### Computed band gaps for crystals that contain oxygen

The table lists the band gaps of 13 crystals that contain oxygen, calculated with LDA in GPAW 26.7.0. Structure relaxation had been done earlier with PBE+D3(BJ). The mean atomic mass column followed directly from each formula and was not calculated.

| crystal | structure | mean atomic mass (u) | band gap (eV) |
|---|---|---|---|
| Si2CO2 | I-4m2 | 20.0 | 2.559 |
| AlClO | Pmmn | 26.1 | 5.473 |
| AlGaO3 | R3m | 28.9 | 1.896 |
| AlInO3 | R3m | 38.0 | 0.475 |
| Al2SiPbO6 | P-3m1 | 38.5 | 0.000 |
| MgSnO2 | P4/nmm | 43.8 | 1.489 |
| MgZnSn2O4 | P4mm | 48.9 | 1.308 |
| SnO2 | P6_3mc | 50.2 | 1.508 |
| KYTaInO6 | P4mm | 52.0 | 2.012 |
| HfO2 | P6_3mc | 70.2 | 4.358 |
| YIO | P4/nmm | 77.3 | 3.263 |
| SnPbO2 | I-4m2 | 89.5 | 0.375 |
| Bi2BrClO2 | Imma | 94.2 | 2.154 |

The band gap was largest for AlClO, with 5.473 eV, and smallest for Al2SiPbO6, with 0.000 eV. No clear relation between the band gap and the mean atomic mass appeared in this table.